**A table of maximum gap near the Fermi level and defect formation energy for sulfur vacancies**

We begin with a table of 10 sulfur vacancies and their maximum gap near the Fermi level and defect formation energy. The values come from calculations with PBE+D3(BJ), carried out in the unnamed code.

| crystal | crystal structure | defect | max. gap near the Fermi level (eV) | defect formation energy (eV) |
|---|---|---|---|---|
| HfS2 | CdI2 type | S vacancy, cell of 26 atoms | 1.17 | 1.44 |
| In2SeS | Cm | S vacancy (site 1 of 4), cell of 31 atoms | 0.32 | 2.48 |
| Ga3InS4 | P3m1 | S vacancy (site 2 of 4), cell of 31 atoms | 0.48 | 3.23 |
| Ga3InSe3S | P3m1 | S vacancy, +2% biaxial strain in the (0001) plane, cell of 31 atoms | 0.45 | 3.43 |
| W3MoS8 | Imm2 | S vacancy (site 4 of 4), cell of 23 atoms | 0.31 | 3.46 |
| W2SeS3 | P3m1 | S vacancy (site 3 of 3), cell of 23 atoms | 0.29 | 3.62 |
| W4Se5S3 | Cm | S vacancy (site 1 of 3), cell of 23 atoms | 0.60 | 3.64 |
| WSeS | P-6m2 | S vacancy (site 1 of 2), cell of 47 atoms | 0.33 | 3.69 |
| WMoSe2S2 | P-6m2 | S vacancy, cell of 23 atoms | 0.27 | 3.74 |
| HfSeS | P3m1 | S vacancy, +1.5% biaxial strain in the (0001) plane, cell of 26 atoms | 1.00 | 4.11 |

For these crystals the maximum gap near the Fermi level does not follow the defect formation energy in any clear way.